### Calculated density, net spin moment per atom and volume per atom of crystals that contain cobalt

The table lists density, net spin moment per atom and volume per atom for 8 crystals that contain cobalt, calculated with r2SCAN-L in VASP. The calculations do not produce the mean atomic mass. The formula determines it.

| crystal | structure | density (g/cm³) | net moment per atom (μB) | volume per atom (Å³) | mean atomic mass (u) |
|---|---|---|---|---|---|
| VCo | CsCl type | 7.535 | 0.98 | 12.11 | 54.9 |
| CrCo2Ge | Heusler | 8.655 | 1.00 | 11.63 | 60.6 |
| HfV3Co4 | Im-3m | 8.995 | 0.90 | 13.09 | 70.9 |
| Co6NiPd | Pmm2 | 9.500 | 1.41 | 11.33 | 64.8 |
| HfVCo2 | P4/mmm | 10.261 | 0.80 | 14.05 | 86.8 |
| Hf3VCo4 | Im-3m | 11.387 | 0.65 | 14.99 | 102.8 |
| MnCoIrGe | F-43m | 11.953 | 1.25 | 13.15 | 94.7 |
| Co2ReGe | Heusler | 12.188 | 1.21 | 12.83 | 94.2 |

Sorting by volume per atom roughly sorts by mean atomic mass too: the larger the volume per atom, the higher the mean atomic mass, on the whole. Exceptions exist, among them VCo and Co6NiPd. The volume per atom of VCo is larger (12.11 Å³ versus 11.33 Å³), while its mean atomic mass is lower (54.9 u versus 64.8 u). Compare HfV3Co4 and MnCoIrGe. Their volumes per atom nearly match at 13.09 Å³ and 13.15 Å³, while their mean atomic masses stand clearly apart at 70.9 u and 94.7 u.